**Calculated mean nearest-neighbour distance, surface energy, work function and density of states near the Fermi level for films with (100) faces**

Here we look at 11 films with (100) faces. Their mean nearest-neighbour distance, surface energy, work function and density of states near the Fermi level were calculated with PBEsol in VASP and are given in the table.

| crystal | crystal structure | film | mean nearest-neighbour distance (Å) | surface energy (J/m²) | work function (eV) | DOS within 0.2 eV of the Fermi level (states/eV per atom) |
|---|---|---|---|---|---|---|
| OsB2(100) | Pmmn | 5.7 Å | 1.864 | 2.8 | 5.237 | 0.34 |
| K2Au3(100) | Immm | 4.8 Å | 2.993 | 0.5 | 3.506 | 0.36 |
| WO2(100) | rutile | 9.9 Å | 1.937 | 1.9 | 5.973 | 0.38 |
| GaPt2Sb(100) | Pmn2_1 | 7.6 Å | 2.506 | 1.2 | 4.660 | 0.39 |
| Al3Ni2Ru(100) | Cmmm | 8.1 Å | 2.464 | 2.1 | 4.911 | 0.55 |
| WMo5(100) | P2/m | 10.9 Å | 2.578 | 3.3 | 4.075 | 0.62 |
| Hf2SiC(100) | Imm2 | 7.7 Å | 2.180 | 2.0 | 3.916 | 0.75 |
| TiMoC(100) | I-4m2 | 6.3 Å | 2.024 | 2.4 | 4.053 | 0.79 |
| TiAg(100) | P4/nmm | 8.6 Å | 2.732 | 1.8 | 3.717 | 0.86 |
| FeNi2Pd(100) | I4/mmm | 5.4 Å | 2.495 | 2.4 | 4.787 | 1.13 |
| Co2C(100) | Pnnm | 6.4 Å | 1.855 | 2.8 | 4.816 | 1.38 |

The mean nearest-neighbour distance spans from 1.855 Å for Co2C(100) to 2.993 Å for K2Au3(100). On the whole, the mean nearest-neighbour distance goes down as the work function goes up: where the work function is larger, the mean nearest-neighbour distance tends to be smaller. The tendency does not hold everywhere. Compare GaPt2Sb(100) and Hf2SiC(100): the work function is 4.660 eV for GaPt2Sb(100) and 3.916 eV for Hf2SiC(100), while the mean nearest-neighbour distance is 2.506 Å for GaPt2Sb(100) and 2.180 Å for Hf2SiC(100), so the mean nearest-neighbour distance of GaPt2Sb(100) is larger. The tendency does not hold for FeNi2Pd(100) and TiMoC(100) either. The work function is larger for FeNi2Pd(100) (4.787 eV) than for TiMoC(100) (4.053 eV), but the mean nearest-neighbour distance of FeNi2Pd(100) is larger, 2.495 Å as opposed to 2.024 Å.